### Calculated distance to the site's neighbours and change in volume per atom of point defects in crystals that contain nickel

Below are 9 point defects in crystals that contain nickel with their distance to the site's neighbours and change in volume per atom, as calculated using LAMMPS 22 Jul 2025 with EAM.

```
crystal,crystal structure,defect,mean distance to neighbours (Å),change in volume (%)
Ni2Pd,CdI2 type,25% Co,2.58,-3.11
TaNi3,Pmmn,"Ti-doped, cell of 32 atoms",2.59,0.39
Ni5Pt2,R-3m,20% Fe,2.57,0.40
FeNiPdPt,Pmmm,12.5% Al,2.66,0.59
CoNiPt,P4/nmm,25% Pd,2.62,0.78
Ni5Pd,C2/m,"Ag-doped, cell of 36 atoms",2.63,1.76
Ni3Pt4,Cm,16.7% Ag,2.70,3.45
TiNi,P2_1/m,"25% Ag, −1.5% biaxial strain in the (010) plane",2.72,5.11
NiCu9,P-6m2,11.1% Ag,2.69,5.35
```

At the top of the distance to the site's neighbours range sits TiNi with 25% Ag with 2.72 Å. At the bottom is Ni5Pt2 with 20% Fe with 2.57 Å. By and large, change in volume per atom increases along with distance to the site's neighbours across these crystals. Against the tendency, Ni2Pd with 25% Co shows a larger distance to the site's neighbours than Ni5Pt2 with 20% Fe (2.58 Å vs. 2.57 Å), while its change in volume per atom is smaller (-3.11 % vs. 0.40 %).